Ionisation energy, electron affinity and surface energy of films with (11-20) faces

The table below lists the ionisation energy, electron affinity and surface energy of 8 films with (11-20) faces, all calculated with PBEsol in Quantum ESPRESSO 7.5.

| crystal | crystal structure | film | ionisation energy (eV) | electron affinity (eV) | surface energy (J/m²) |
|---|---|---|---|---|---|
| CsBiF6(11-20) | R-3 | 8.0 Å | 9.655 | 6.4 | 0.1 |
| ZnGeN2(11-20) | R3m | 6.4 Å | 5.681 | 5.0 | 1.3 |
| CdS(11-20) | wurtzite | 8.2 Å | 6.120 | 4.3 | 0.4 |
| Ga3Sb2As(11-20) | P3m1 | 6.3 Å | 4.738 | 4.7 | 0.6 |
| Ga3In2As5(11-20) | R3m | 8.2 Å | 4.957 | 4.0 | 0.6 |
| MgZn2CdS4(11-20) | P3m1 | 9.8 Å | 6.165 | 3.8 | 0.4 |
| CsBrF6(11-20) | R-3 | 11.9 Å | 8.261 | 4.4 | 0.1 |
| Be3HgSe2S2(11-20) | R3m | 5.5 Å | 5.740 | 4.3 | 0.3 |

In this table the electron affinity and the ionisation energy show no clear relation to each other.